**Crystals that contain platinum: calculated volume per atom and density**

Below are 10 crystals that contain platinum with their volume per atom and density, as calculated using VASP with r2SCAN. The column for mean atomic mass follows from each formula and is not an output of the calculations.

```
crystal	structure	volume per atom (Å³)	density (g/cm³)	mean atomic mass (u)
Ti4Al7Pt	Pmmm	15.5	5.12	48.0
Li2PtC2	P-3m1	13.3	5.82	46.6
Cs2Pt3Se4	Fmmm	30.0	7.19	129.7
Al4Ni2PtIr	Pmm2	12.9	9.87	76.6
Al6CuPt3Rh2	Cmmm	13.8	10.21	84.7
PtSiPb	half-Heusler	21.2	11.26	143.5
Tl4Pt	Im-3m	29.2	11.53	202.5
PdPt3SiGe3	I4mm	15.6	12.47	117.2
PdPt3Si2	Amm2	14.5	14.26	124.6
FePt	P4/mmm	13.9	14.99	125.5
```

As a general tendency, a larger volume per atom goes with a higher mean atomic mass in this table. Compare Ti4Al7Pt with Al6CuPt3Rh2. The volume per atom of Ti4Al7Pt is larger (15.5 Å³ against 13.8 Å³), yet its mean atomic mass (48.0 u) is lower than that of Al6CuPt3Rh2 (84.7 u). Ti4Al7Pt and PdPt3SiGe3 have nearly the same volume per atom (15.5 Å³ and 15.6 Å³) but clearly different mean atomic masses (48.0 u and 117.2 u). At the top of the volume per atom range sits Cs2Pt3Se4 with 30.0 Å³. At the bottom is Al4Ni2PtIr with 12.9 Å³. Splitting the table, the 3 crystals that contain aluminium average 14.1 Å³ in volume per atom, while the remaining ones average 19.7 Å³.